# Mean nearest-neighbour distance and density for a set of crystals with the rock-salt structure

This table holds calculated mean nearest-neighbour distance and density for 13 crystals with the rock-salt structure. The method is CHGNet 0.3.0, the program the chgnet package. The mean atomic mass is not a calculated result but follows from the formula.

```
crystal  mean nearest-neighbour distance (Å)  mean atomic mass (u)  density (g/cm³)
NbN                                    2.226                 53.46              8.1
GeS                                    2.711                 52.34              4.4
PdC                                    2.220                 59.22              9.0
SrTe                                   3.352                107.61              4.7
NaH                                    2.413                 12.00              1.4
ZrC                                    2.360                 51.62              6.5
PbS                                    3.006                119.63              7.3
InSi                                   2.784                 71.45              5.5
TiSi                                   2.525                 37.98              3.9
SiPb                                   2.985                117.64              7.3
BaSe                                   3.325                108.15              4.9
CdSe                                   2.895                 95.69              6.6
SnS                                    2.926                 75.38              5.0
```

Mean atomic mass and mean nearest-neighbour distance tend to rise together, with a higher mean atomic mass mostly paired with a larger mean nearest-neighbour distance. Against this tendency, PdC has a higher mean atomic mass than TiSi (59.22 u against 37.98 u) and yet a smaller mean nearest-neighbour distance (2.220 Å against 2.525 Å).

In the series GeS 2.711 Å, SnS 2.926 Å, PbS 3.006 Å, one element moves down its group and the mean nearest-neighbour distance rises at each step. Of all entries, SrTe has the largest mean nearest-neighbour distance (3.352 Å) and PdC the smallest (2.220 Å).